Table of effective hole masses for crystals that contain mercury

The table lists the effective hole masses of 9 crystals that contain mercury, as calculated with SCAN in VASP 6.6.1. All structures had previously been relaxed using r2SCAN. Values of mean atomic mass are taken from the formula and were not calculated.

```
crystal	mean atomic mass (u)	hole mass (mₑ)
Mg5HgTe6 (Cm)	91	0.381
Zn2HgS3 (P3m1)	71	0.412
HgSnH2O4 (Pmc2_1)	48	2.337
HgGeH2O4 (Pmc2_1)	42	1.773
Zn5HgSe2S4 (Cm)	68	0.422
Zn5HgTe6 (Cm)	108	0.175
Be5HgTe6 (Cm)	84	0.281
MgZnHgTe3 (Imm2)	112	0.198
Cd5HgTe6 (Cm)	127	0.122
```

Crystals with a higher mean atomic mass mostly have a smaller effective hole mass. An exception is seen for Mg5HgTe6 and Be5HgTe6: Mg5HgTe6 has the higher mean atomic mass of the two (91 u against 84 u), yet its effective hole mass is larger (0.381 mₑ against 0.281 mₑ). A mean effective hole mass of 0.231 mₑ is found for the 5 crystals that contain tellurium. For the others, the mean is 1.236 mₑ.